The following table contains calculated values of lattice parameter b, mean nearest-neighbour distance and density for 6 crystals of space group Pmma that contain germanium. The calculations were carried out in UPET 0.3.1 with PET-OMAD-S. No calculation is needed for the mean atomic mass, since it follows from the formula of each crystal.

| crystal | b (Å) | mean nearest-neighbour distance (Å) | density (g/cm³) | mean atomic mass (u) |
|---|---|---|---|---|
| PdIr3SiGe | 3.8376 | 2.47 | 15.4 | 130.6 |
| Pt2SiGe | 4.9028 | 2.48 | 13.5 | 122.7 |
| GeSn | 4.3252 | 2.59 | 5.6 | 95.7 |
| SiGe | 3.9221 | 2.38 | 3.9 | 50.4 |
| Si2GeSn | 4.0564 | 2.45 | 4.3 | 61.9 |
| HfTiGe2 | 3.7592 | 2.68 | 9.1 | 92.9 |

For Pt2SiGe, the lattice parameter b is largest in the table, at 4.9028 Å. For HfTiGe2, it is smallest, at 3.7592 Å. A clear link between lattice parameter b and mean atomic mass is not apparent in this set of crystals.